Calculation of shear modulus, formation energy and density for crystals of four elements

For 16 crystals of four elements, the shear modulus, formation energy and density were calculated with PET-MAD-S 1.6 using UPET, and the values are given below.

```
crystal	shear modulus (GPa)	formation energy (eV/atom)	density (g/cm³)
Al2GaIn5Sb8 (Imm2)	22	-0.2303	5.295
WMoSi2Ge2 (P4mm)	156	-0.1590	9.413
LaScInN3 (I4mm)	69	-1.1340	6.516
Y2Sc5InN8 (P4/mmm)	135	-1.8224	5.272
Na2MgZnAs2 (P-4m2)	28	-0.6855	3.728
YScInN3 (I4mm)	112	-1.3520	6.207
Zn6Te3Se2S (P31m)	26	-0.7083	5.331
Zr6HfCN6 (Cm)	142	-1.8730	7.977
TiNbCN (P-6m2)	92	-1.0854	5.636
BaTiAg2Se4 (I222)	13	-1.1547	5.472
Ta2W2CN3 (Fmm2)	180	-0.7410	15.382
Mg3ZnSi4N8 (P1)	113	-1.2952	3.575
Cs4LiAgBi2 (Amm2)	6	-0.4938	4.960
BaMgCl2F2 (Cm)	14	-3.2727	3.532
Na2Mg2SbAs (Pmma)	13	-0.7243	3.224
Y2AlGe2Sn (C2/m)	41	-0.6615	5.917
```

The lowest shear modulus was calculated for Cs4LiAgBi2 and the highest for Ta2W2CN3, with values of 6 GPa and 180 GPa respectively. Crystals with a higher density tend to have a higher shear modulus as well. An exception is found in BaTiAg2Se4 and Mg3ZnSi4N8: the density of BaTiAg2Se4 is higher (5.472 g/cm³ against 3.575 g/cm³), yet its shear modulus is lower (13 GPa against 113 GPa). The density is nearly the same for Y2Sc5InN8 (5.272 g/cm³) and Zn6Te3Se2S (5.331 g/cm³), but the shear modulus differs clearly: 135 GPa against 26 GPa.

No conclusion can be drawn from such calculations as to whether each of these crystals can be made, and some have been described only on paper.